## Table: density and effective hole mass for crystals that contain caesium

For this entry we calculated the density and effective hole mass of 21 crystals that contain caesium, using PBEsol as implemented in VASP 6.6.1.

```
crystal        structure  density (g/cm³)  hole mass (mₑ)
CsLaO2          P6_3/mmc             6.15           1.512
CsLaSe2             R-3m             5.11           0.606
CsRbMnHgF6        P4/nmm             5.04           0.647
Cs2CdPbI6          Fm-3m             5.01           0.473
CsYCdN2             P222             4.79           1.189
Cs2SnPbI5Br         Pmmm             4.69           0.065
Cs2Ge2O3            R-3m             4.69           0.233
Cs2InAgCl2F4      I4/mmm             4.67           1.263
Cs2SI3Br3            R3m             4.65           0.913
CsGaSe3           P2_1/c             4.63           1.351
CsRbSnI3Br3           C2             4.56           0.859
Cs2CdPbBr3Cl3        R3m             4.55           0.562
Cs3RbI2Br2          I4mm             4.54           1.245
Cs2TaAgS4           Fddd             4.49           1.591
CsRb3Pb4Br12       Im-3m             4.48           0.133
CsRbTiI3Br3           C2             4.48           0.648
CsInS2            I4/mcm             4.42           0.694
Cs2CdPbBrCl5        Pmmm             4.29           0.247
Cs2Ge2Br3Cl3       P-4m2             4.11           0.045
Cs2KSbI6           Fm-3m             4.03           3.285
CsKNaAlH6          F-43m             2.68           0.956
```

Of all the entries, CsLaO2 has the highest density, at 6.15 g/cm³, and CsKNaAlH6 has the lowest, at 2.68 g/cm³. In this table, the density and the effective hole mass show no clear relation to each other. The density barely differs between Cs2TaAgS4 (4.49 g/cm³) and CsRb3Pb4Br12 (4.48 g/cm³). The effective hole mass does: 1.591 mₑ against 0.133 mₑ.